# A computational survey of minimum direct gap, volume per atom and density in crystals that contain niobium

Using OFR2 within VASP, we calculated the minimum direct gap, volume per atom and density of 7 crystals that contain niobium. The results are collected in the table.

| crystal | minimum direct gap (eV) | volume per atom (Å³) | density (g/cm³) |
|---|---|---|---|
| KNbO3 (P4mm) | 2.495 | 12.85 | 4.7 |
| NaNbO3 (P4mm) | 2.644 | 12.36 | 4.4 |
| Rb2KNb3O9 (P3m1) | 2.651 | 13.29 | 5.3 |
| CsNbO3 (P4mm) | 2.674 | 17.63 | 5.2 |
| Sr2NbAlO6 (Fm-3m) | 3.094 | 11.74 | 5.5 |
| TaNbIn2O8 (P2) | 3.616 | 12.08 | 7.2 |
| Y2TaNbO8 (P2) | 3.856 | 12.09 | 6.6 |

In general, the density is higher where the minimum direct gap is larger, although the relation is not strict. A counterexample is given by NaNbO3 and KNbO3. With a minimum direct gap of 2.644 eV, NaNbO3 exceeds KNbO3 (2.495 eV) in this respect, but its density, 4.4 g/cm³, is lower than the 4.7 g/cm³ found for KNbO3. The highest density in the table, 7.2 g/cm³, belongs to TaNbIn2O8, and the lowest, 4.4 g/cm³, to NaNbO3.